I run LDA calculations in Quantum ESPRESSO 7.5 for 8 films that contain oxygen, and the table shows the resulting ionisation energy and band gap. The geometries are those relaxed with PBEsol, a separate step with another method.

| crystal | crystal structure | film | ionisation energy (eV) | band gap (eV) |
|---|---|---|---|---|
| ZrO2(100) | P4_2/mnm | 9.7 Å | 7.88 | 3.955 |
| ScAlMgO4(11-20) | R3m | 8.1 Å | 6.00 | 3.643 |
| Ga2O3(0001) | R-3c | 6.7 Å | 7.51 | 3.099 |
| MgSiO3(001) | C2/c | 7.4 Å | 6.24 | 3.046 |
| SiGeO4(110) | I4_1md | 6.5 Å | 8.78 | 2.953 |
| NaYSO(11-20) | P3m1 | 6.4 Å | 4.93 | 2.499 |
| TiO2(101) | I4_1/amd | 14.0 Å | 7.76 | 2.307 |
| SnO2(110) | rutile | 16.8 Å | 7.71 | 0.683 |

SiGeO4(110) has the highest ionisation energy in the table, 8.78 eV, and NaYSO(11-20) the lowest, 4.93 eV. In this table, the band gap does not follow the ionisation energy in any clear way. Compare TiO2(101) and SnO2(110). Their ionisation energy is nearly equal, 7.76 eV against 7.71 eV, yet the band gap is 2.307 eV for the one and 0.683 eV for the other.